**Crystals of space group Cmcm: calculated density and mean nearest-neighbour distance**

The entries of the following table give the density and mean nearest-neighbour distance of 10 crystals of space group Cmcm, as computed with PBEsol in the unnamed code. The mean atomic mass listed in the table is obtained from the formula, not from the calculations.

| crystal | mean atomic mass (u) | density (g/cm³) | mean nearest-neighbour distance (Å) |
|---|---|---|---|
| Al4O5 | 21 | 3.365 | 1.82 |
| TiAl2 | 34 | 3.561 | 2.72 |
| Cs2PbS3 | 95 | 4.564 | 2.84 |
| Al2Cu | 39 | 4.566 | 2.67 |
| Cs2PbSe3 | 118 | 5.105 | 2.98 |
| ScGe | 59 | 5.258 | 2.66 |
| Cs2PbTe3 | 143 | 5.330 | 3.21 |
| YGe3 | 77 | 6.361 | 2.60 |
| TeSe | 103 | 6.543 | 2.95 |
| Pb3Te2S | 151 | 8.121 | 3.02 |

- Sorting the crystals by mean nearest-neighbour distance reveals a general tendency for the mean atomic mass to be higher where the mean nearest-neighbour distance is larger.
- A counterexample is provided by TiAl2, whose mean nearest-neighbour distance of 2.72 Å is larger than the 2.60 Å of YGe3, while its mean atomic mass of 34 u is lower than that of YGe3, which is 77 u.
- Among all entries, the largest mean nearest-neighbour distance is found for Cs2PbTe3 and the smallest mean nearest-neighbour distance for Al4O5, with values of 3.21 Å and 1.82 Å respectively.